This table gives calculated values of the effective electron mass and density for 19 crystals of 5 elements. The calculations used r2SCAN and were carried out in VASP 6.6.1.

```
crystal         structure  electron mass (mₑ)  density (g/cm³)
Al2In6Sb2As5P        Imm2               0.036             5.11
Al2Ga2SbAs2P         Ama2               0.159             4.36
KNaAlGaTe4           I222               0.309             4.47
Cs2AgAuBr5Cl         Fmm2               0.339             4.96
SrCaHfSnO6           Pmmm               0.358             6.44
HfSiGePbO8            P-1               0.369             7.86
Y2Sc2AlInN6            Cm               0.376             5.56
BaSrHfSnO6         P4/mmm               0.388             7.35
BaSrHfSnO6           R-3m               0.396             7.35
MgAl2In2CdS8         Imm2               0.420             3.83
Ba2Sr2ZrHf3O12        P-1               0.571             7.45
Ba2Sr2Zr3HfO12        P-1               0.592             6.34
BaSrZrTiO6         P4/nmm               0.650             5.69
KBe2BH2O3             R32               0.734             1.96
Cs3RbAg2Bi2F12      P-4m2               0.737             5.51
BaCaWPbO6             I-4               0.898             7.59
LaScTiSnO6          F-43m               0.947             5.83
YTaSiGeO8           I-4m2               1.897             6.01
La2C2BrN4Cl            Pm               2.056             4.75
```

Within this table, the density and the effective electron mass show no clear relation to each other. Among the crystals in the table, 5 contain aluminium. Their mean effective electron mass is 0.260 mₑ, compared with 0.781 mₑ for the remainder. Of all the entries, La2C2BrN4Cl shows the largest effective electron mass (2.056 mₑ), while Al2In6Sb2As5P shows the smallest effective electron mass (0.036 mₑ).